**Crystals of space group Imm2 and their calculated mean nearest-neighbour distance and density of states near the Fermi level**

Gathered in the table are 15 crystals of space group Imm2, together with their mean nearest-neighbour distance and density of states near the Fermi level as calculated with VASP using PBE.

```
crystal	mean nearest-neighbour distance (Å)	DOS within 0.2 eV of the Fermi level (states/eV per atom)
CaZrSi2Sb2	2.76	0.585
SrAl2In2	2.90	0.270
SiSn8C	2.64	0.231
Ti3Nb	2.76	1.303
SrTiGa2Pt2	2.69	0.693
HfNb3N4	2.21	0.349
TiSnAs2S2	2.53	0.542
TaSi2C3	1.94	0.366
Si5Ge2C3	2.01	0.151
GeSn2Pb3	2.87	0.255
VSi4SnC4	2.01	0.411
TiSnAs2Te2	2.82	0.596
GeSn	2.60	0.058
TiMo3CN	2.08	0.506
TiSnAs2Se2	2.61	0.702
```

The highest density of states near the Fermi level in the set belongs to Ti3Nb (1.303 states/eV per atom), and the lowest to GeSn (0.058 states/eV per atom). Across the table, the density of states near the Fermi level and the mean nearest-neighbour distance appear largely unrelated. Averaged over the 6 crystals that contain titanium, the density of states near the Fermi level is 0.724 states/eV per atom, while the other crystals average 0.297 states/eV per atom. Replacing one element by the next heavier member of its group, as in TiSnAs2S2 0.542 states/eV per atom, TiSnAs2Se2 0.702 states/eV per atom, TiSnAs2Te2 0.596 states/eV per atom, does not shift the density of states near the Fermi level consistently in one direction.

Some of the crystals considered here exist only on paper, and calculations of this kind do not reveal whether all of them can be made.